Calculated volume per atom, longitudinal speed of sound and shear modulus for crystals that contain oxygen

This memo reports volume per atom, longitudinal speed of sound and shear modulus for 12 crystals that contain oxygen. All values come from PBEsol calculations in Quantum ESPRESSO 7.5.

```
crystal            structure  volume per atom (Å³)  longitudinal speed of sound (km/s)  shear modulus (GPa)
MgZnO2                P4/nmm                  9.55                               7.509                 93.9
SrCa3O4                Pm-3m                 14.46                               7.266                 72.9
NaMoO2                  R-3m                 10.18                               7.011                 99.3
Ti2N2O                Cmc2_1                 16.24                               6.977                 28.1
SrMgO2                P4/mmm                 13.80                               6.968                 73.6
Ba2NbAlO6              Fm-3m                 12.58                               6.933                103.3
LaYV2O8                I-4m2                 14.00                               6.325                 41.6
PbTiO3      cubic perovskite                 12.02                               6.226                 99.2
SrFeO2                P4/mmm                 12.79                               6.198                 78.5
BaNb2PbO6              Fm-3m                 13.38                               6.000                 66.3
Ga3AsP2O12                C2                 13.18                               4.306                 24.4
Na3IO                  Pm-3m                 20.43                               4.231                 22.2
```

Crystals with a higher shear modulus mostly have a smaller volume per atom. The trend fails for SrCa3O4 against Ga3AsP2O12: SrCa3O4 leads in shear modulus (72.9 GPa against 24.4 GPa), but its volume per atom is larger (14.46 Å³ against 13.18 Å³). Na3IO tops the table in volume per atom with 20.43 Å³. MgZnO2 sits at the bottom with 9.55 Å³.